# Crystals that contain fluorine: Poisson's ratio, Young's modulus, band gap and volume per atom

The table below lists the Poisson's ratio, Young's modulus, band gap and volume per atom of 17 crystals that contain fluorine, all calculated with rVV10 in the unnamed code.

```
crystal	structure	Poisson's ratio	Young's modulus (GPa)	band gap (eV)	volume per atom (Å³)
PNF2	Cmc2_1	0.30	21.0	5.402	13.7
GeSnF4	P2_1	0.27	29.8	3.691	16.5
AsNF2	Cmc2_1	0.34	16.4	2.524	15.2
La2SeCl2F2	R-3m	0.28	58.8	2.478	22.9
HgH4C3NF2	P-1	0.36	24.1	2.179	10.1
SiH22C16Br6N2F2	P-1	0.36	11.7	2.053	11.8
C4S3F4	P-1	0.34	11.3	1.825	15.6
SnH22C16Br6N2F2	P-1	0.38	9.6	1.740	12.3
SnAs2H22C16Br6F2	P-1	0.34	10.5	1.568	13.5
PH2C8OF3	P-1	0.33	16.6	1.359	11.8
PH2SeC8F3	P-1	0.30	19.5	1.288	12.7
SrCdPF	P4/nmm	0.28	71.5	1.108	20.6
CaCdPF	P4/nmm	0.32	63.8	1.065	18.8
PTeH2C8F3	P-1	0.31	16.6	1.034	13.4
CuH12C4N20F2	P4nc	0.27	43.6	0.935	9.1
PbH22C16Br6N2F2	P-1	0.37	9.9	0.796	12.4
CdPbPF	P4/nmm	0.38	39.2	0.638	20.9
```

The band gap ranges from 0.638 eV for CdPbPF to 5.402 eV for PNF2. If the crystals are sorted by band gap, their Poisson's ratio shows no clear pattern. Averaged over the 3 crystals that contain cadmium, the band gap is 0.937 eV. For the remaining crystals the mean is 2.062 eV.

Whether each of these crystals can be made is a question these calculations do not answer, and some of them exist only on paper.